## Computed values of effective electron mass, band gap, volume per atom and formation energy for crystals that contain aluminium

For 10 crystals that contain aluminium, the effective electron mass, band gap, volume per atom and formation energy were computed at the PBEsol level with the unnamed plane-wave code. The results are collected in the table.

```
crystal              electron mass (mₑ)  band gap (eV)  volume per atom (Å³)  formation energy (eV/atom)
AlGa2In3P6 (P3m1)                   0.2            0.6                 22.75                     −0.2980
Al5In2SbAsP5 (Cm)                   0.3            0.8                 23.16                     −0.3729
Zn3Al3SbAs2Se3 (Cm)                 0.1            0.9                 23.61                     −0.4895
ScAl2In3N6 (Cm)                     0.2            1.1                 13.45                     −0.6938
ZnAl2SiAs4 (I-42m)                  0.4            1.2                 22.07                     −0.2992
Al7As5P2 (R3m)                      0.3            1.3                 22.13                     −0.4723
LiAl2AgSe4 (I-4)                    0.2            2.0                 23.43                     −0.8193
TaAlPb2O6 (Fm-3m)                   0.3            2.6                 11.99                     −2.2778
LuScAl2O6 (P2_1/c)                  0.4            3.1                 11.02                     −3.1301
ScAlO3 (R-3c)                       2.1            4.0                  9.40                     −3.2672
```

The largest band gap in the table is found for ScAlO3 (4.0 eV), the smallest for AlGa2In3P6 (0.6 eV). Crystals with a larger band gap tend to have a lower formation energy.

An exception is formed by ZnAl2SiAs4 and Zn3Al3SbAs2Se3: the band gap of ZnAl2SiAs4 (1.2 eV) is larger than that of Zn3Al3SbAs2Se3 (0.9 eV), yet its formation energy (−0.2992 eV/atom) is higher than that of Zn3Al3SbAs2Se3 (−0.4895 eV/atom). The tendency is likewise not followed by Al7As5P2 and ScAl2In3N6. The larger band gap is found for Al7As5P2 (1.3 eV, compared with 1.1 eV for ScAl2In3N6), while the formation energy of Al7As5P2, −0.4723 eV/atom, is higher than that of ScAl2In3N6, −0.6938 eV/atom.

Whether each of these crystals can actually be made is not shown by such calculations, and some are known only on paper.